# A computational survey of shear modulus, longitudinal speed of sound and transverse speed of sound in crystals that contain tellurium

I calculated the shear modulus, longitudinal speed of sound and transverse speed of sound of 6 crystals that contain tellurium with PBEsol+U in VASP 6.6.1 and list the results in the table below. Unlike the other columns, the mean atomic mass requires no calculation and is derived from the formula alone.

| crystal | structure | mean atomic mass (u) | shear modulus (GPa) | longitudinal speed of sound (km/s) | transverse speed of sound (km/s) |
|---|---|---|---|---|---|
| Sr2ZnTeO6 | Fm-3m | 46 | 75.3 | 6.2 | 3.4 |
| BaSrZnTeO6 | F-43m | 51 | 67.3 | 5.8 | 3.2 |
| Ba2ZnTeO6 | Fm-3m | 56 | 58.5 | 5.4 | 2.9 |
| Zn2TeSe | P3m1 | 84 | 25.7 | 4.0 | 2.1 |
| MgMnTeSe | Pmm2 | 71 | 12.4 | 3.9 | 1.7 |
| HgZnTe2 | P-4m2 | 130 | 18.2 | 3.2 | 1.6 |

Sr2ZnTeO6 shows the highest shear modulus in the table, 75.3 GPa, while MgMnTeSe shows the lowest, 12.4 GPa. Crystals with a higher longitudinal speed of sound tend to have a higher shear modulus as well. Compare MgMnTeSe and HgZnTe2. The longitudinal speed of sound of MgMnTeSe is higher (3.9 km/s against 3.2 km/s), but its shear modulus is lower (12.4 GPa against 18.2 GPa), contrary to the tendency. Among the crystals, 3 contain oxygen. Their mean shear modulus is 67.0 GPa, compared with 18.8 GPa for the others.